**Band gap and mean nearest-neighbour distance in a set of crystals of space group Cmc2_1 that contain oxygen**

Using PBE in VASP, the band gap and mean nearest-neighbour distance were calculated for 9 crystals of space group Cmc2_1 that contain oxygen, and these values make up the table below.

```
crystal,band gap (eV),mean nearest-neighbour distance (Å)
NiO,0.00,1.919
Ge2As2O,0.74,2.093
Bi2SiO5,2.74,1.914
TaVO4,0.38,1.938
LaSbO4,2.03,2.061
TiTaO4,0.00,1.939
MgCd2O3,0.59,2.069
Li2SiO3,5.16,1.736
Zn2SnO3,1.92,2.014
```

Of all the crystals in the table, Ge2As2O has the largest mean nearest-neighbour distance at 2.093 Å, while Li2SiO3 has the smallest mean nearest-neighbour distance at 1.736 Å. In this table, the mean nearest-neighbour distance and the band gap do not seem to be related in any clear way. With a mean nearest-neighbour distance of 1.919 Å, NiO is very close to Bi2SiO5 at 1.914 Å, yet the band gap of NiO is 0.00 eV compared with 2.74 eV for Bi2SiO5.